## Mean nearest-neighbour distance, Young's modulus and Poisson's ratio of crystals that contain aluminium

For 9 crystals that contain aluminium we have calculated the mean nearest-neighbour distance, Young's modulus and Poisson's ratio with MACE-MPA-0+D3(BJ), using MACE 0.3.16, and the results are collected in the following table.

```
crystal            mean nearest-neighbour distance (Å)  Young's modulus (GPa)  Poisson's ratio
AlGaIn2Se2S2 (Pm)                                2.476                     47             0.24
YAlCO (P6_3mc)                                   1.998                    234             0.25
Al2TeSe (R3m)                                    2.536                     41             0.27
AlGa3InN5 (P2/m)                                 2.114                    296             0.27
AlGa5Sb6 (C222)                                  2.651                     67             0.30
LuAl3O6 (Cm)                                     1.826                    197             0.30
Al5GaIn2O12 (P1)                                 1.829                    194             0.30
Al2InAs3 (C222)                                  2.487                     76             0.33
AlGaIn8As10 (Cm)                                 2.573                     60             0.34
```

On the whole, crystals with a higher Young's modulus tend to have a smaller mean nearest-neighbour distance, although the trend is not without exceptions. Looking closely, AlGa3InN5 and LuAl3O6 do not fit the pattern. The Young's modulus is 296 GPa for AlGa3InN5 and 197 GPa for LuAl3O6, while the mean nearest-neighbour distance is 2.114 Å for AlGa3InN5 and 1.826 Å for LuAl3O6, so the mean nearest-neighbour distance of AlGa3InN5 is larger. A further exception appears when we compare AlGa5Sb6 with AlGaIn2Se2S2. Although AlGa5Sb6 has a higher Young's modulus than AlGaIn2Se2S2, 67 GPa as opposed to 47 GPa, its mean nearest-neighbour distance is larger, at 2.651 Å compared with 2.476 Å. The Young's modulus is highest for AlGa3InN5, where it reaches 296 GPa, and lowest for Al2TeSe, where it comes to 41 GPa. If we separate out the 3 crystals that contain oxygen, their mean Young's modulus comes to 208 GPa, compared with 98 GPa for the others.